## Crystals that contain zinc and their band gaps

The band gaps shown here for 20 crystals that contain zinc were obtained by calculation, with LDA as the method and ABINIT as the program. For the structures themselves we relied on a previous relaxation with r2SCAN. The mean atomic mass in the table is taken from the formula rather than from the calculations.

```
crystal,structure,mean atomic mass (u),band gap (eV)
ZnPbP2,P-4m2,84,0.0
Mg3ZnSe4,P-43m,57,1.9
Zn3SeS2,P3m1,57,1.3
Zn3CdS4,P-43m,55,1.5
ZnCdO2,P-4m2,52,0.0
ZnS,wurtzite,49,2.0
MgHfZnSnO6,R3,48,3.1
MgZnCd2O4,Pm,47,0.5
ZnAgF3,cubic perovskite,46,1.3
MgZn3S4,P-43m,44,2.1
Zn3MoN4,Pmn2_1,44,2.1
Zn3MoN4,P2_1,44,0.5
RbZnF3,cubic perovskite,42,3.7
ZnO,rock salt,41,0.9
ZnCuO2,P4/mmm,40,0.0
ZnSiP2,P-4m2,39,0.7
LiZnP,half-Heusler,34,1.2
CaZnO2,P-4m2,34,1.2
KZnF3,cubic perovskite,32,3.7
MgZnO2,P-4m2,30,2.0
```

Between the band gap and the mean atomic mass there is no clear relation in this table.